Crystals of space group P2 that contain oxygen: lattice parameters c

For 8 crystals of space group P2 that contain oxygen, I calculated lattice parameters c with rSCAN in VASP 6.6.1, and the table collects them. Mean atomic mass in the table comes from the formula, not from the calculations.

| crystal | c (Å) | mean atomic mass (u) |
|---|---|---|
| YScTa2O8 | 5.1942 | 52.0 |
| MgZnTe2O8 | 5.0308 | 39.4 |
| LuScTa2O8 | 5.1747 | 59.2 |
| MgZnW2O8 | 4.9191 | 48.8 |
| LaScTa2O8 | 5.2839 | 56.1 |
| MgZnMo2O8 | 4.8757 | 34.1 |
| GeSn3O8 | 5.1203 | 46.4 |
| ScTa2AlO8 | 5.0045 | 46.8 |

By and large, the mean atomic mass is higher for crystals whose lattice parameter c is larger. Compare MgZnTe2O8 with MgZnW2O8: MgZnTe2O8 has the larger lattice parameter c, 5.0308 Å against 4.9191 Å, while its mean atomic mass of 39.4 u is lower than the 48.8 u of MgZnW2O8.